We calculated the net spin moments per atom of 10 crystals of three elements with LDA, using SIESTA. The results are given in the table. We took the structures from earlier relaxations with PBE. Unlike the other columns, the mean atomic mass comes from the formula, not from the calculations.

```
crystal  structure  mean atomic mass (u)  net moment per atom (μB)
Fe5SiB2     I4/mcm                    41                       1.0
MnGeS2        C2/m                    48                       0.0
Ba2MnO3       C2/c                    63                       0.8
Ti3InO6         R3                    35                       0.2
Cu2SeO5       C2/m                    36                       0.0
VInO3          R32                    43                       0.4
CrPdO2        C2/m                    48                       0.0
CaMnS3      P6_3mc                    38                       0.6
V3CrO8        Immm                    28                       0.4
Fe2MoB4       Immm                    36                       0.2
```

Across the table, the net spin moment per atom does not predict the mean atomic mass in any clear way.